Listed below are 8 single layers that contain sulfur together with their mean nearest-neighbour distance, electron affinity and ionisation energy. Each value comes from a calculation with RPBE in GPAW.

| crystal | mean nearest-neighbour distance (Å) | electron affinity (eV) | ionisation energy (eV) |
|---|---|---|---|
| MoS2 | 2.42 | 4.30 | 5.8 |
| TiS2 | 2.45 | 5.64 | 5.8 |
| HfPtS4 | 2.47 | 5.17 | 6.2 |
| Hf3SeS5 | 2.59 | 4.94 | 6.2 |
| Hf2SeS3 | 2.59 | 4.98 | 6.1 |
| HfSeS | 2.62 | 4.85 | 5.8 |
| ZrSeS | 2.63 | 5.04 | 5.9 |
| MnBi2S4 | 2.71 | 4.75 | 5.6 |

No consistent pattern links the ionisation energy to the mean nearest-neighbour distance here. At the upper end of the mean nearest-neighbour distance values is MnBi2S4, with 2.71 Å. At the lower end is MoS2, with 2.42 Å.